### Gallium-doped crystals that contain selenium: distance to the site's neighbours and change in volume per atom

The following distance to the site's neighbours and change in volume per atom values were obtained from SevenNet calculations with SevenNet-l3i5. The set comprised 11 gallium-doped crystals that contain selenium.

```
crystal      crystal structure                                                              defect  mean distance to neighbours (Å)  change in volume (%)
Cu2HgSiSe4                 I-4                                          Ga-doped, cell of 32 atoms                           2.4554                   0.6
Zn3Hg3SeS5                P3m1                                          Ga-doped, cell of 36 atoms                           2.3828                   0.4
MgZnSe2                   R-3m                                          Ga-doped, cell of 28 atoms                           2.6632                   0.3
Mg3Te2Se                P6_3mc                                          Ga-doped, cell of 36 atoms                           2.6470                  −0.3
ZnHgSe2                    R3m  Ga-doped, −1% biaxial strain in the (0001) plane, cell of 28 atoms                           2.4526                  −0.8
Mg2Cd2Te3Se                 C2                                          Ga-doped, cell of 32 atoms                           2.6688                  −0.9
Hg5Te3Se2                  R3m                                          Ga-doped, cell of 30 atoms                           2.7033                  −0.9
Cd2SeS                    P3m1                                          Ga-doped, cell of 36 atoms                           2.4434                  −1.1
Zn3CdSeS3                  R3m                                          Ga-doped, cell of 32 atoms                           2.3750                  −1.3
ZnCdSe2                    R3m                                          Ga-doped, cell of 28 atoms                           2.4697                  −1.5
CdCu2SnSe4               I-42m                                          Ga-doped, cell of 32 atoms                           2.4748                  −1.5
```

A pair with almost equal distance to the site's neighbours but distinct change in volume per atom was Ga-doped Cu2HgSiSe4 and Ga-doped Cd2SeS: 2.4554 Å and 2.4434 Å, against 0.6 % and −1.1 %. Across these crystals, the distance to the site's neighbours gave no useful indication of the change in volume per atom. The 5 crystals that contain cadmium had a mean change in volume per atom of −1.3 %, the others one of −0.1 %.